## Table of change in volume per atom and distance to the site's neighbours for point defects in crystals that contain selenium

This table contains 12 point defects in crystals that contain selenium with their change in volume per atom and distance to the site's neighbours, calculated with PBE+D3(BJ) in SIESTA 5.4.2.

| crystal | crystal structure | defect | change in volume (%) | mean distance to neighbours (Å) |
|---|---|---|---|---|
| MgHgTeSe | R3m | 25% In | 2.0 | 2.8380 |
| Se | P3_121 | 11.1% Sb | −0.6 | 2.7106 |
| Ga4Te2SeS | P3m1 | 6.25% Sn | 1.3 | 2.7967 |
| Ga2In2TeSe3 | P3m1 | 16.7% Cl | −1.3 | 2.8444 |
| Ga2Se3 | Cc | 25% Si | 1.4 | 2.4156 |
| SrLa2Se2S2 | Cc | 12.5% P | 0.1 | 3.1645 |
| GaInCu2Se4 | I-4 | Cd-doped, cell of 32 atoms | 1.0 | 2.6346 |
| Bi3Te2Se | P3m1 | 12.5% S | −0.5 | 2.8439 |
| BiAsTe2Se | R3m | 14.3% P | −1.0 | 2.8322 |
| Cd4Te3Se | R3m | 6.25% In | 1.4 | 2.8415 |
| Sn3Se4S2 | P3m1 | 6.25% Bi | 2.1 | 2.8836 |
| MgHg2Te2Se | P3m1 | 12.5% Ag | −1.4 | 2.6976 |

Change in volume per atom: maximum 2.1 % for Sn3Se4S2 with 6.25% Bi, minimum −1.4 % for MgHg2Te2Se with 12.5% Ag. No clear dependence of change in volume per atom on distance to the site's neighbours is apparent in these data. For MgHgTeSe with 25% In and Bi3Te2Se with 12.5% S, distance to the site's neighbours is nearly the same, 2.8380 Å and 2.8439 Å. Change in volume per atom, at 2.0 % and −0.5 %, is clearly different.